## Tabulated substitution energy and distance to the site's neighbours for point defects in crystals that contain niobium

For 10 point defects in crystals that contain niobium, the substitution energy and distance to the site's neighbours were calculated with r2SCAN+rVV10 in the unnamed code, and the results are collected in the following table.

<table>
<tr><th>crystal</th><th>crystal structure</th><th>defect</th><th>substitution energy (eV)</th><th>mean distance to neighbours (Å)</th></tr>
<tr><td>LiNbO3</td><td>R3c</td><td>Ag-doped, cell of 40 atoms</td><td>4.17</td><td>2.4446</td></tr>
<tr><td>Nb3Ge</td><td>Pm-3n</td><td>W-doped, cell of 32 atoms</td><td>0.43</td><td>2.9545</td></tr>
<tr><td>NbN</td><td>NiAs type</td><td>Co-doped, cell of 48 atoms</td><td>3.26</td><td>2.2156</td></tr>
<tr><td>Sr2NbAlO6</td><td>Fm-3m</td><td>Ga-doped, cell of 40 atoms</td><td>3.28</td><td>1.9478</td></tr>
<tr><td>LaNbO4</td><td>I4_1/a</td><td>Ru-doped, cell of 48 atoms</td><td>8.08</td><td>1.8315</td></tr>
<tr><td>Nb2FePtSn2</td><td>I-42d</td><td>P-doped, cell of 24 atoms</td><td>0.26</td><td>2.7717</td></tr>
<tr><td>NbC</td><td>rock salt</td><td>Bi-doped, cell of 32 atoms</td><td>7.39</td><td>2.3420</td></tr>
<tr><td>NbAl10Mo</td><td>R-3</td><td>Ta-doped, cell of 48 atoms</td><td>0.31</td><td>2.8085</td></tr>
<tr><td>NbCr2</td><td>cubic Laves</td><td>Mo-doped, cell of 24 atoms</td><td>0.11</td><td>2.5108</td></tr>
<tr><td>Nb3Sn</td><td>Pm-3n</td><td>Bi-doped, cell of 32 atoms</td><td>0.71</td><td>2.9893</td></tr>
</table>

The substitution energy and the distance to the site's neighbours are broadly related in the opposite sense, a higher substitution energy usually going with a smaller distance to the site's neighbours. An exception is provided by Bi-doped Nb3Sn and Mo-doped NbCr2. The substitution energy is higher for Bi-doped Nb3Sn, at 0.71 eV compared with 0.11 eV, yet the distance to the site's neighbours of Bi-doped Nb3Sn is larger, at 2.9893 Å compared with 2.5108 Å. Of the crystals listed, 3 contain oxygen. Their mean distance to the site's neighbours is 2.0746 Å, against 2.6561 Å for the others.

The defect energies refer to neutral defects, with atoms exchanged with the pure elements.